### Band gaps of crystals that contain tungsten, calculated values

The table lists the band gaps of 15 crystals that contain tungsten, calculated with LDA in SIESTA 5.4.2. The geometries entering these calculations had been relaxed with rev-vdW-DF2. The mean atomic mass is not a calculated result but follows directly from the chemical formula.

| crystal | structure | band gap (eV) | mean atomic mass (u) |
|---|---|---|---|
| W3SnSeS7 | P3m1 | 0.000 | 81.14 |
| VWSeS3 | P3m1 | 0.000 | 68.32 |
| W2Sn2Te3Se5 | P3m1 | 0.000 | 115.23 |
| PtWSe4 | P-3m1 | 0.000 | 115.80 |
| CrWP2Cl2 | P-6m2 | 0.000 | 61.45 |
| VWTe3Se | P3m1 | 0.000 | 116.09 |
| NbW3S8 | Pmm2 | 0.000 | 75.08 |
| W2Te3Se | P-6m2 | 0.290 | 138.24 |
| WMo3Te5Se3 | P3m1 | 0.411 | 112.22 |
| WMo3Te8 | Imm2 | 0.728 | 124.37 |
| WMoSe3S | P3m1 | 0.773 | 91.46 |
| WTe2 | P6_3/mmc | 0.812 | 146.35 |
| WMoSe2S2 | P-6m2 | 0.871 | 83.64 |
| W3MoSe8 | Pmm2 | 0.926 | 106.60 |
| WO2F2 | Cmcm | 2.302 | 50.77 |

The band gap and the mean atomic mass show no clear relation in this set.